The table below lists the mean nearest-neighbour distance and formation energy of 17 crystals of space group Cm that contain sulfur, all calculated with MACE-MPA-0 in MACE 0.3.16.

| crystal | mean nearest-neighbour distance (Å) | formation energy (eV/atom) |
|---|---|---|
| In4Se2SI | 2.814 | −0.3948 |
| Mg3SeS2 | 2.491 | −1.3644 |
| Mg5PbSe4S2 | 2.568 | −1.1302 |
| SiGe2SnS5 | 2.369 | −0.2540 |
| MgZn3S4 | 2.368 | −0.9582 |
| In4Se2SBr | 2.799 | −0.4516 |
| MnIn2AgSeS3 | 2.479 | −0.4466 |
| In2Te2S | 2.661 | −0.3838 |
| Cd2Bi2S4IBr | 2.669 | −0.5720 |
| Sn3TeSeS | 2.928 | −0.3747 |
| Mg5HgTe3Se2S | 2.634 | −0.9363 |
| Mg5HgTe2Se3S | 2.621 | −0.9804 |
| ZnCd3S4 | 2.467 | −0.6799 |
| Ti5Se3S | 2.540 | −1.1312 |
| GaCuHg2Se3S | 2.455 | −0.3421 |
| Cd4Se3S | 2.643 | −0.6382 |
| Cu6SeS5 | 2.242 | −0.1877 |

Looking at the formation energy, the extremes are Cu6SeS5 at −0.1877 eV/atom and Mg3SeS2 at −1.3644 eV/atom. There is no obvious connection between the mean nearest-neighbour distance and the formation energy across these crystals.